Computed defect formation energy and density of states near the Fermi level in gallium vacancies in crystals that contain gallium

This table holds the defect formation energy and density of states near the Fermi level of 11 gallium vacancies in crystals that contain gallium. All values were computed in GPAW 26.7.0 at the r2SCAN level.

```
crystal,crystal structure,defect,defect formation energy (eV),DOS within 0.4 eV of the Fermi level (states/eV per atom)
YGa2,P6/mmm,"Ga vacancy, cell of 23 atoms",1.86,0.5
GaRu,CsCl type,"Ga vacancy, cell of 31 atoms",2.60,0.9
Nb3Ga2,P4/mbm,"Ga vacancy, cell of 29 atoms",3.56,0.5
Ga2Cu,P4/mmm,"Ga vacancy, cell of 23 atoms",0.98,0.3
CaGa2Sb2,R-3m,"Ga vacancy, cell of 34 atoms",1.83,0.2
AlGaCu,half-Heusler,"Ga vacancy, cell of 23 atoms",1.88,0.3
GaCuS2,R-3m,"Ga vacancy, cell of 27 atoms",1.52,0.4
NaLiGa8,C2/m,"Ga vacancy (site 4 of 4), cell of 29 atoms",0.82,0.3
Nb3Ga,Pm-3n,"Ga vacancy, cell of 31 atoms",2.98,1.1
Ga6Bi5Sb,Pmm2,"Ga vacancy (site 4 of 4), cell of 23 atoms",1.39,0.3
GaMo2C,P6_3/mmc,"Ga vacancy, cell of 31 atoms",1.94,0.5
```

The defect formation energy is highest for the Ga vacancy in Nb3Ga2 (3.56 eV) and lowest for the Ga vacancy in NaLiGa8 (0.82 eV). Crystals with a higher density of states near the Fermi level mostly have a higher defect formation energy as well, though not in every case. Compare the Ga vacancy in Ga2Cu and the Ga vacancy in CaGa2Sb2: the density of states near the Fermi level is 0.3 states/eV per atom for the Ga vacancy in Ga2Cu and 0.2 states/eV per atom for the Ga vacancy in CaGa2Sb2, while the defect formation energy is 0.98 eV and 1.83 eV. So here the higher density of states near the Fermi level goes with the lower defect formation energy. Defect energies are given for neutral defects, with atoms exchanged with the pure elements.